**Table of band gap and volume per atom: crystals with the cubic perovskite structure**

This table holds band gap and volume per atom of 7 crystals with the cubic perovskite structure, all worked out by calculation in GPAW 26.7.0 with rSCAN.

| crystal | band gap (eV) | volume per atom (Å³) |
|---|---|---|
| RbMgF3 | 8.3 | 13.28 |
| RbCaF3 | 7.4 | 17.49 |
| CaTiO3 | 2.3 | 11.44 |
| SrTiO3 | 2.3 | 11.93 |
| BaTiO3 | 2.1 | 12.79 |
| BaSnO3 | 1.6 | 14.05 |
| KPdF3 | 0.0 | 15.30 |

The volume per atom and the band gap appear unrelated across this table. At the top of the range in volume per atom stands RbCaF3, with 17.49 Å³. At the bottom stands CaTiO3, with 11.44 Å³.